Using LAK in VASP, we computed the minimum direct gap, electron affinity and ionisation energy of 8 films with (101) faces. The table summarizes what came out. Structural relaxation was done separately, with PBEsol, ahead of the calculations reported here.

```
crystal,crystal structure,film,minimum direct gap (eV),electron affinity (eV),ionisation energy (eV)
GeO2(101),–,"7 Å, O at the surface",3.079,4.70,7.8
GaTlTe2(101),I4/mcm,7.9 Å,1.504,3.69,4.9
Ge3Se2O4(101),–,"7 Å, Se at the surface",1.276,4.38,5.5
TiO2(101),–,"10 Å, O at the surface",2.630,4.52,7.2
Ti2SeO3(101),–,"10 Å, Se at the surface",1.324,5.47,6.7
Ge3S2O4(101),–,"7 Å, S at the surface",1.647,4.99,6.6
PtS(101),P4_2/mmc,12.1 Å,1.009,4.70,5.5
NaMgAs(101),P4/nmm,11.2 Å,0.943,4.17,5.0
```

The highest ionisation energy in the table belongs to GeO2(101), and the lowest ionisation energy belongs to GaTlTe2(101). In most rows, a larger minimum direct gap is paired with a higher ionisation energy. Treat this as a tendency, not a rule.

When GaTlTe2(101) and PtS(101) are compared, the tendency is reversed: GaTlTe2(101) has the larger minimum direct gap, 1.504 eV against 1.009 eV, yet its ionisation energy is lower, 4.9 eV against 5.5 eV. For the 5 crystals that contain oxygen, the mean ionisation energy comes to 6.8 eV. For all others it comes to 5.1 eV.